Values of elastic constant C13, elastic constant C12 and minimum optical phonon frequency for 9 crystals that contain gallium are given below. They were computed with GPAW using PBEsol.

| crystal | C13 (GPa) | C12 (GPa) | min. optical phonon at Γ (cm⁻¹) |
|---|---|---|---|
| Al2GaNi2 (P3m1) | 74.56 | 99.4 | 162 |
| AlGaIr2 (P4/mmm) | 228.49 | 225.7 | 92 |
| GaB2SbAs2 (I-4m2) | 62.23 | 26.0 | 83 |
| LaAlGa (P-6m2) | 42.29 | 40.3 | 74 |
| Ga5Sb4As (I-4) | 41.21 | 34.7 | 67 |
| Al2GaAs3 (P3m1) | 37.35 | 45.6 | 58 |
| GaInAs2 (P-4m2) | 47.93 | 29.5 | 57 |
| GaAlSb2 (R3m) | 28.13 | 33.7 | 44 |
| GaIn2Sb3 (P3m1) | 26.64 | 30.6 | 30 |

Of all entries, Al2GaNi2 has the highest minimum optical phonon frequency, at 162 cm⁻¹, and GaIn2Sb3 the lowest, at 30 cm⁻¹. Crystals with a higher minimum optical phonon frequency tend to have a higher elastic constant C13. The tendency does not hold for Ga5Sb4As compared with GaInAs2. Although Ga5Sb4As has the higher minimum optical phonon frequency (67 cm⁻¹, against 57 cm⁻¹ for GaInAs2), its elastic constant C13 of 41.21 GPa is lower than the 47.93 GPa of GaInAs2. For the 4 entries that contain antimony, the mean minimum optical phonon frequency is 56 cm⁻¹. It is 89 cm⁻¹ for all other entries.